## Computed band gaps of crystals that contain fluorine

This record gives calculated band gaps for 11 crystals that contain fluorine. The calculations were run in GPAW with GLLB-SC. Structural relaxation had been done separately, with PBE+D3(BJ). The mean atomic mass was not a result of the calculations. It followed from the chemical formula.

| crystal | structure | band gap (eV) | mean atomic mass (u) |
|---|---|---|---|
| CaPbF4 | P4/nmm | 6.9 | 53.88 |
| Ba2SnPbF8 | P4mm | 5.6 | 62.71 |
| MoSiN2F4 | Amm2 | 4.0 | 28.51 |
| ZrHfCl4F4 | P2 | 6.7 | 48.75 |
| TeF4 | P2_12_12_1 | 6.1 | 40.72 |
| HfBr2F2 | Cmmm | 4.7 | 75.26 |
| CaBiS2F | P4/nmm | 1.5 | 66.44 |
| Ti2BrN2F | Pmm2 | 1.7 | 37.11 |
| HfI2F2 | Cmmm | 3.0 | 94.06 |
| BaSnF4 | P4/nmm | 5.7 | 55.34 |
| TiMoN2F4 | Amm2 | 3.0 | 30.98 |

- Across these crystals, the mean atomic mass gave no useful indication of the band gap.
- The mean band gap was 2.9 eV among the 3 crystals that contain nitrogen and 5.0 eV among the rest.
- CaPbF4 came out with the largest band gap, 6.9 eV. At the other end, CaBiS2F gave 1.5 eV.

No conclusion was drawn on whether all listed crystals could be made, since calculations of this kind did not address that, and some were hypothetical.